Minimum direct gap and longitudinal speed of sound of crystals of space group Pm-3m

This page collects 7 crystals of space group Pm-3m together with their minimum direct gap and longitudinal speed of sound, which we calculated with PBEsol using SIESTA 5.4.2.

| crystal | minimum direct gap (eV) | longitudinal speed of sound (km/s) |
|---|---|---|
| Sc3InN4 | 0.61 | 8.5 |
| Mg3ZnO4 | 3.29 | 8.3 |
| Mg3CdO4 | 2.91 | 7.6 |
| Mg3ZnS4 | 0.42 | 7.0 |
| Sr4SeS3 | 2.36 | 4.9 |
| Na3IO | 2.17 | 4.3 |
| K3IO | 1.09 | 3.7 |

The minimum direct gap does not follow the longitudinal speed of sound in any recognisable pattern across this set. The largest minimum direct gap in the table belongs to Mg3ZnO4 (3.29 eV), and the smallest to Mg3ZnS4 (0.42 eV).